To get a feel for how such data can be read, we start from a table of 15 crystals of three elements. Their density, linear thermal expansion coefficient at 300 K, Grüneisen parameter and heat capacity at 300 K were calculated with PET-OMAD-S in UPET.

| crystal | density (g/cm³) | linear thermal expansion at 300 K (×10⁻⁶/K) | Grüneisen parameter at 300 K | isobaric heat capacity at 300 K (J/(K·mol of atoms)) |
|---|---|---|---|---|
| MgAuSn (half-Heusler) | 8.567 | 17 | 2.086 | 24.70 |
| HfAlCu2 (Heusler) | 9.554 | 12 | 1.847 | 24.02 |
| B2PN (P3m1) | 3.186 | 4 | 1.073 | 13.47 |
| SiGe3C4 (P-43m) | 5.316 | 3 | 0.803 | 15.93 |
| YPb3S4 (Pm-3m) | 7.139 | 21 | 2.362 | 25.09 |
| Zn4Te3O (P-43m) | 5.952 | 9 | 0.991 | 23.67 |
| TaCu2Ir (P4/mmm) | 15.164 | 17 | 4.002 | 25.40 |
| SrPbF4 (P4/mmm) | 6.212 | 22 | 2.102 | 24.24 |
| Cd4Se3S (P-4m2) | 5.474 | 4 | 0.387 | 23.90 |
| Al6PN5 (P31m) | 3.099 | 4 | 0.870 | 16.69 |
| Ga4SbAs3 (P3m1) | 5.385 | 6 | 0.603 | 23.58 |
| LuTlS2 (R-3m) | 7.734 | 8 | 0.666 | 24.14 |
| Ga4SbAs3 (I-42m) | 5.395 | 6 | 0.657 | 23.54 |
| ScAl2Ni3 (P-3m1) | 5.917 | 14 | 1.944 | 23.32 |
| Sr4TeSe3 (Pm-3m) | 4.723 | 15 | 1.524 | 24.84 |

- Of all the crystals listed, TaCu2Ir has the highest density (15.164 g/cm³) and Al6PN5 the lowest (3.099 g/cm³).
- The heat capacity at 300 K and the density generally go up together here: where the heat capacity at 300 K is higher, the density is usually higher too.
- We should not expect the rule to hold for every pair. For Sr4TeSe3 and Zn4Te3O, the heat capacity at 300 K values are 24.84 J/(K·mol of atoms) and 23.67 J/(K·mol of atoms), so Sr4TeSe3 has the higher one, but the density values are 4.723 g/cm³ and 5.952 g/cm³, and the density of Sr4TeSe3 is lower.
- Another case worth looking at is YPb3S4, whose heat capacity at 300 K of 25.09 J/(K·mol of atoms) is higher than the 24.02 J/(K·mol of atoms) of HfAlCu2, while its density of 7.139 g/cm³ is nevertheless lower than the 9.554 g/cm³ we find for HfAlCu2.
- A similar heat capacity at 300 K does not guarantee a similar density, as YPb3S4 and TaCu2Ir show. With 25.09 J/(K·mol of atoms) and 25.40 J/(K·mol of atoms), their heat capacity at 300 K hardly differs, but the density is 7.139 g/cm³ and 15.164 g/cm³ respectively.